## Distance to the site's neighbours and density of states near the Fermi level for a set of point defects in crystals that contain niobium

Each row of the table is one of 10 point defects in crystals that contain niobium, and the columns give its distance to the site's neighbours and density of states near the Fermi level. The numbers were calculated in VASP with rev-vdW-DF2.

```
crystal     crystal structure                      defect  mean distance to neighbours (Å)  DOS within 0.4 eV of the Fermi level (states/eV per atom)
NbWS4                   P-6m2  Fe-doped, cell of 24 atoms                             2.33                                                        0.2
Nb2W2SeS7                P3m1                    14.3% Sb                             3.01                                                        0.3
NbSnS4                   P3m1  Al-doped, cell of 24 atoms                             2.45                                                        0.2
NbWSe3S                  P3m1                    16.7% As                             2.57                                                        0.6
NbMo3Se8                P-6m2   S-doped, cell of 36 atoms                             2.42                                                        0.2
TaNbTe2SeS               P3m1   N-doped, cell of 36 atoms                             2.03                                                        0.7
NbMoTe2Se2              P-6m2  Fe-doped, cell of 24 atoms                             2.49                                                        0.4
NbVSe2S2                 P3m1  As-doped, cell of 24 atoms                             2.62                                                        0.6
NbW3Se8                  Pmm2                     12.5% P                             2.42                                                        0.5
Nb2Al3Cu             P6_3/mmc                      25% Pd                             2.52                                                        0.4
```

Averaging the density of states near the Fermi level over the 7 crystals that contain selenium gives 0.5 states/eV per atom. The same average over the other crystals gives 0.3 states/eV per atom. Sorting by density of states near the Fermi level does not put the crystals in any recognisable order of distance to the site's neighbours.